## Table of minimum direct gap, ionisation energy and electron affinity for films that contain oxygen

Data: minimum direct gap, ionisation energy and electron affinity of 7 films that contain oxygen, each value calculated in SIESTA with PBE. Before these calculations, the structures were relaxed with PBEsol.

```
crystal           crystal structure                   film  minimum direct gap (eV)  ionisation energy (eV)  electron affinity (eV)
CdSnO3(11-20)                   R-3                  8.2 Å                     1.23                    6.78                   5.545
Zr3S2O4(100)                      –  8 Å, S at the surface                     1.76                    6.45                   5.099
Sc2GaInO6(10-10)              P-3m1                 11.7 Å                     2.17                    5.23                   3.177
YNbO4(100)                     P2_1                  5.1 Å                     2.92                    6.55                   3.769
Y2O3(0001)                     R-3c                 12.4 Å                     2.94                    3.23                   0.384
La3YO6(010)                      Cm                  3.9 Å                     3.48                    4.00                   0.707
LaScO3(100)                    Pnma                  8.6 Å                     3.79                    5.53                   1.773
```

In the table, LaScO3(100) has the largest minimum direct gap, at 3.79 eV, and CdSnO3(11-20) has the smallest minimum direct gap, at 1.23 eV. The electron affinity tends to fall as the minimum direct gap rises. Compare LaScO3(100) with Y2O3(0001): the minimum direct gap is 3.79 eV and 2.94 eV, so LaScO3(100) has the larger minimum direct gap. The electron affinity of LaScO3(100) (1.773 eV) is nevertheless larger than that of Y2O3(0001) (0.384 eV).